**Crystals that contain tantalum: volume per atom and density**

The table below lists the volume per atom and density of 16 crystals that contain tantalum, as calculated with PBE+D3(BJ) in the unnamed plane-wave code. It should be kept in mind that the mean atomic mass is determined by the formula, not by the calculations.

```
crystal	mean atomic mass (u)	volume per atom (Å³)	density (g/cm³)
Ta4S4Br (P-3m1)	103.5	18.5	9.29
TaS2 (R3m)	81.7	18.4	7.36
TaF3 (ReO3 type)	59.5	17.3	5.70
TaAs (I4_1md)	127.9	17.0	12.46
TaRu (P4/mmm)	141.0	15.6	15.02
TaCuF3 (cubic perovskite)	60.3	14.6	6.86
TaSi2 (P6_222)	79.0	14.2	9.26
Ta2N (CdI2 type)	125.3	13.2	15.71
Ta2N (P-3m1)	125.3	13.2	15.71
Ta2C (P4/nmm)	124.6	13.2	15.71
TaN (wurtzite)	97.5	12.9	12.58
Ta3N4 (P-3m1)	85.6	11.9	11.90
TaN (P6/mmm)	97.5	11.4	14.19
TaC (rock salt)	96.5	11.0	14.60
TaN (WC type)	97.5	10.7	15.13
TaN (rock salt)	97.5	10.5	15.36
```

The mean density is 14.37 g/cm³ among the 7 crystals that contain nitrogen and 10.70 g/cm³ among those that do not. The mean atomic mass and the density rise together in most cases, though not in every pair of crystals. One departure concerns TaAs and TaN (rock salt). With a mean atomic mass of 127.9 u, TaAs exceeds TaN (rock salt) (97.5 u), while its density, at 12.46 g/cm³, is lower than that of TaN (rock salt), at 15.36 g/cm³. It may appear surprising that TaAs is less dense than TaN (rock salt) while having heavier atoms. The explanation lies in the volume per atom, which is 17.0 Å³ for TaAs and 10.5 Å³ for TaN (rock salt). As density is mass over volume per atom, this difference fully accounts for the result.